### Crystals of space group Amm2: calculated mean nearest-neighbour distance and formation energy

We calculated the mean nearest-neighbour distance and formation energy of 8 crystals of space group Amm2 with MACE-MPA-0, using MACE 0.3.16, and collect the results in the table below. The mean atomic mass is determined by the composition and is therefore not an outcome of the calculations.

```
crystal,mean nearest-neighbour distance (Å),formation energy (eV/atom),mean atomic mass (u)
Li8TiSnO8,1.934,-2.2431,19.45
MgZn3O4,1.970,-1.8448,35.56
RbNbO3,2.100,-2.5254,45.27
Ba3SrZr2O8,2.265,-3.1878,57.86
Ba2LaTaO6,2.163,-3.1225,69.05
MnWSi2,2.414,-0.1232,73.74
W3MoC4,2.189,-0.1142,86.94
SnPbBi2Cl2O4,2.497,-1.4294,87.88
```

The mean nearest-neighbour distance and the mean atomic mass are positively correlated: where the mean nearest-neighbour distance is larger, the mean atomic mass is usually higher too. This trend is not without exceptions. Ba3SrZr2O8 has a larger mean nearest-neighbour distance than Ba2LaTaO6 (2.265 Å against 2.163 Å), yet its mean atomic mass is lower (57.86 u against 69.05 u).